# Calculated values of lattice parameter c and minimum direct gap across crystals of space group Pbcn that contain oxygen

Each row of the table corresponds to one of 6 crystals of space group Pbcn that contain oxygen and gives its lattice parameter c and minimum direct gap. The values were calculated with PBE using Quantum ESPRESSO.

| crystal | c (Å) | minimum direct gap (eV) |
|---|---|---|
| Y2O3 | 5.9028 | 4.346 |
| ZrO2 | 5.2739 | 4.252 |
| La2O3 | 6.2748 | 4.005 |
| TaAlO4 | 4.7935 | 3.448 |
| TiO2 | 4.9268 | 2.659 |
| GeO2 | 4.8401 | 1.523 |

The lattice parameter c ranges from 4.7935 Å for TaAlO4 up to 6.2748 Å for La2O3. In general, the lattice parameter c follows the minimum direct gap: where the minimum direct gap is larger, the lattice parameter c is usually larger too. One departure from this trend is Y2O3: its minimum direct gap of 4.346 eV is larger than that of La2O3 (4.005 eV), yet its lattice parameter c, 5.9028 Å, is smaller than the 6.2748 Å of La2O3.